Table of isotopically pure lattice thermal conductivity at 300 K, density and lattice parameter a for a set of crystals of space group I-42m

We ran PBEsol calculations in the unnamed code for 7 crystals of space group I-42m. The table gives the resulting isotopically pure lattice thermal conductivity at 300 K, density and lattice parameter a for each of them.

| crystal | lattice thermal conductivity at 300 K, single isotopes (W/(m K)) | density (g/cm³) | a (Å) |
|---|---|---|---|
| Zn2InCuS4 | 16 | 4.5 | 5.4196 |
| Cu3SbS4 | 7 | 4.8 | 5.3393 |
| Cu2AgPSe4 | 1 | 5.7 | 5.7031 |
| Cu2HgSnS4 | 3 | 5.7 | 5.5330 |
| Cu2AgAsSe4 | 1 | 5.8 | 5.7247 |
| Cu2AgSbSe4 | 2 | 5.9 | 5.7724 |
| AlAgHg2Te4 | 1 | 6.8 | 6.3909 |

The lattice parameter a and the isotopically pure lattice thermal conductivity at 300 K pull in opposite directions. A larger lattice parameter a usually means a lower isotopically pure lattice thermal conductivity at 300 K. An exception to this trend shows up with Cu2AgSbSe4 and Cu2AgPSe4. Although Cu2AgSbSe4 has the larger lattice parameter a of the two (5.7724 Å against 5.7031 Å), its isotopically pure lattice thermal conductivity at 300 K is higher, at 2 W/(m K) against 1 W/(m K). The 3 crystals that contain sulfur have a mean isotopically pure lattice thermal conductivity at 300 K of 9 W/(m K), compared with 1 W/(m K) for the rest.